Band gaps across crystals that contain lanthanum

The table below collects the band gaps for 9 crystals that contain lanthanum, computed with HSE06@PBE in GPAW 26.7.0. For the structures, we used ones already relaxed with PBE, a separate method from the one used here. Mean atomic mass is different: there is no calculation behind it, just the chemical formula.

```
crystal     structure  mean atomic mass (u)  band gap (eV)
LaYO3            Pnma                  55.2          7.074
LaGa2BiO6          R3                  58.3          4.156
La3AlO6          P3m1                  54.0          3.811
KLaSn2O6         Amm2                  51.1          2.718
La5YO9             R3                  61.8          5.685
LaTaSi2O8       I-4m2                  42.0          4.862
SrLaTaZnO6      F-43m                  56.9          5.364
Ba2LaNbS6        C2/m                  69.9          1.861
LaGa2BiO6       I-42m                  58.3          3.718
```

There is no obvious connection in this table between the mean atomic mass of a crystal and its band gap. Nothing in the table has a band gap above that of LaYO3, 7.074 eV, or below that of Ba2LaNbS6, 1.861 eV.